Below you will find 13 crystals that contain nitrogen. Their elastic constant C44, formation energy and shear modulus were calculated with SevenNet-0, and SevenNet 0.13.0 was the program used.

| crystal | C44 (GPa) | formation energy (eV/atom) | shear modulus (GPa) |
|---|---|---|---|
| MgZnGa4N4F4 (F-43m) | 42.31 | -1.06 | 17.12 |
| TaNbN2 (P3m1) | 27.42 | -0.79 | 48.25 |
| YScN2 (P4/mmm) | 101.99 | -1.78 | 99.91 |
| TiTaVN3 (P-6) | 56.99 | -1.06 | 67.90 |
| WMo3N4 (P-6m2) | 80.17 | -0.39 | 106.67 |
| Sc2InN3 (P-3m1) | 74.71 | -1.22 | 84.39 |
| TaNb2VN4 (P4/mmm) | 7.05 | -0.90 | 33.51 |
| Ga3InN4 (Pm-3m) | 152.34 | 0.07 | 113.29 |
| Ge3Sn3N8 (R-3m) | 73.13 | 0.10 | 81.75 |
| ZnIn6GeN8 (P3m1) | 46.09 | 0.02 | 50.61 |
| Zr6C5N (P-3m1) | 155.57 | -1.02 | 138.66 |
| VMo2N (P6_3/mmc) | 14.17 | -0.19 | 37.26 |
| ZrTiMoN3 (P3m1) | 97.85 | -1.20 | 57.69 |

One trend stands out: when the elastic constant C44 is higher, the shear modulus is in most cases higher too. Looking closely, MgZnGa4N4F4 and VMo2N do not fit the pattern. The elastic constant C44 is 42.31 GPa for MgZnGa4N4F4 and 14.17 GPa for VMo2N, while the shear modulus is 17.12 GPa for MgZnGa4N4F4 and 37.26 GPa for VMo2N, so the shear modulus of MgZnGa4N4F4 is lower. Another counterexample comes from ZrTiMoN3 and Sc2InN3. If you look at the elastic constant C44, ZrTiMoN3 has the higher value (97.85 GPa against 74.71 GPa). Now look at the shear modulus. Here ZrTiMoN3 has 57.69 GPa and Sc2InN3 has 84.39 GPa, so the shear modulus of ZrTiMoN3 is lower than that of Sc2InN3. Looking down the column, Zr6C5N has the highest elastic constant C44 in the table (155.57 GPa), while TaNb2VN4 has the lowest (7.05 GPa). The 3 crystals that contain vanadium have a mean elastic constant C44 of 26.07 GPa. For the others, the mean is 85.16 GPa.